### Calculated change in volume per atom and distance to the site's neighbours for point defects in crystals that contain arsenic

This table covers 13 point defects in crystals that contain arsenic. Its columns give the change in volume per atom and distance to the site's neighbours. The numbers come from r2SCAN+D3(BJ) calculations run in the unnamed plane-wave code.

```json
[
  {"crystal": "GaInAs2", "crystal structure": "R3m", "defect": "Sn-doped, cell of 28 atoms", "change in volume (%)": 2.53, "mean distance to neighbours (Å)": 2.692},
  {"crystal": "In4As3P", "crystal structure": "Cmm2", "defect": "8.33% Sn", "change in volume (%)": 1.34, "mean distance to neighbours (Å)": 2.738},
  {"crystal": "ZnGeAs2", "crystal structure": "I-42d", "defect": "In-doped, cell of 40 atoms", "change in volume (%)": 1.01, "mean distance to neighbours (Å)": 2.583},
  {"crystal": "SrCuAs", "crystal structure": "P6_3/mmc", "defect": "4.17% Sn", "change in volume (%)": 0.86, "mean distance to neighbours (Å)": 2.544},
  {"crystal": "CdSiAs2", "crystal structure": "I-42d", "defect": "Se-doped, cell of 32 atoms", "change in volume (%)": 0.81, "mean distance to neighbours (Å)": 2.600},
  {"crystal": "Al6SbAs5", "crystal structure": "P3m1", "defect": "Hg-doped, cell of 48 atoms", "change in volume (%)": 0.65, "mean distance to neighbours (Å)": 2.602},
  {"crystal": "Al4As3P", "crystal structure": "Amm2", "defect": "Sn-doped, cell of 64 atoms", "change in volume (%)": 0.60, "mean distance to neighbours (Å)": 2.585},
  {"crystal": "Al3B2AsP4", "crystal structure": "R3m", "defect": "O-doped, cell of 40 atoms", "change in volume (%)": 0.58, "mean distance to neighbours (Å)": 2.263},
  {"crystal": "Al4In3As4P3", "crystal structure": "R3m", "defect": "Ge-doped, cell of 56 atoms", "change in volume (%)": 0.38, "mean distance to neighbours (Å)": 2.531},
  {"crystal": "As2Te3", "crystal structure": "C2/m", "defect": "S-doped, cell of 30 atoms", "change in volume (%)": -0.06, "mean distance to neighbours (Å)": 2.619},
  {"crystal": "GaB5As6", "crystal structure": "Cm", "defect": "Ge-doped, cell of 36 atoms", "change in volume (%)": -0.27, "mean distance to neighbours (Å)": 2.080},
  {"crystal": "KHgAs", "crystal structure": "P6_3/mmc", "defect": "Ga-doped, cell of 24 atoms", "change in volume (%)": -0.40, "mean distance to neighbours (Å)": 2.478},
  {"crystal": "AlIn5As6", "crystal structure": "Cm", "defect": "P-doped, cell of 36 atoms", "change in volume (%)": -0.58, "mean distance to neighbours (Å)": 2.509}
]
```

A pattern appears when we sort by distance to the site's neighbours. As the distance to the site's neighbours becomes larger, the change in volume per atom mostly becomes larger. Some crystals may break the pattern. Here is one exception. The distance to the site's neighbours of S-doped As2Te3 is 2.619 Å, and that of SrCuAs with 4.17% Sn is 2.544 Å. So S-doped As2Te3 has the larger distance to the site's neighbours. But the change in volume per atom of S-doped As2Te3 is smaller: -0.06 %, compared with 0.86 % for SrCuAs with 4.17% Sn. Which crystal has the largest distance to the site's neighbours? The answer is In4As3P with 8.33% Sn, with 2.738 Å. The smallest distance to the site's neighbours is found for Ge-doped GaB5As6, with 2.080 Å.